Below are 7 point defects in crystals that contain magnesium with their gap between filled and empty levels and maximum atomic spin moment, all calculated with mBJ using VASP 6.6.1. All crystal structures had first been relaxed with r2SCAN.

```
crystal     crystal structure                                      defect  gap between filled and empty levels (eV)  max. spin moment of an atom (μB)
MgH2                   rutile                  Cu-doped, cell of 48 atoms                                     0.902                             0.561
MgZnCdO3                   Cm                                      25% Ag                                     0.594                             0.372
MgHgSe2                  P3m1                  Au-doped, cell of 36 atoms                                     0.052                             0.259
Mg5Te3Se2                C2/m  Te vacancy (site 2 of 2), cell of 39 atoms                                     0.064                             0.000
Mg3CdF8                  P2/m   F vacancy (site 4 of 4), cell of 23 atoms                                     2.251                             0.189
Mg3ZnSi4N8                 P1                                     6.25% O                                     0.813                             0.253
SrMg2N2                  P4mm                                      25% Cu                                     1.145                             0.454
```

The largest maximum atomic spin moment belongs to Cu-doped MgH2, at 0.561 μB, and the smallest maximum atomic spin moment to the Te vacancy in Mg5Te3Se2, at 0.000 μB. No clear link between maximum atomic spin moment and gap between filled and empty levels appears in these data.